**Calculated band gap and mean nearest-neighbour distance for a set of crystals of space group Pm**

For 15 crystals of space group Pm, band gap and mean nearest-neighbour distance were calculated with HSE06 in the unnamed code and are tabulated below. Mean atomic masses are taken from the formulas rather than computed.

| crystal | band gap (eV) | mean atomic mass (u) | mean nearest-neighbour distance (Å) |
|---|---|---|---|
| BaCa7Pb16 | 0.00 | 155.54 | 3.224 |
| Cs4Sn4BrCl11 | 3.81 | 73.82 | 2.861 |
| MgCd2Te3 | 2.02 | 105.32 | 2.817 |
| Mg5CdTe6 | 2.83 | 83.29 | 2.801 |
| Al2AgAu | 0.00 | 89.70 | 2.637 |
| HfTi2WSi4 | 0.00 | 71.30 | 2.481 |
| MgZn3Se4 | 2.56 | 67.04 | 2.478 |
| AlGaCd2As2S2 | 1.72 | 66.94 | 2.412 |
| InCuSeS | 0.92 | 72.35 | 2.399 |
| Y7ScO12 | 4.37 | 42.96 | 2.220 |
| GdY3Sc4O12 | 6.30 | 39.79 | 2.116 |
| Ta2RuCN2 | 0.00 | 83.83 | 2.020 |
| Mg2ZnNiO4 | 2.23 | 29.58 | 1.969 |
| Si2Ge3SnN8 | 3.79 | 36.06 | 1.785 |
| Cu2SeC2SN2 | 3.27 | 36.27 | 1.496 |

Crystals with a higher mean atomic mass mostly have a larger mean nearest-neighbour distance as well. An exception is Ta2RuCN2: its mean atomic mass is higher than that of MgZn3Se4 (83.83 u against 67.04 u), yet its mean nearest-neighbour distance is smaller (2.020 Å against 2.478 Å).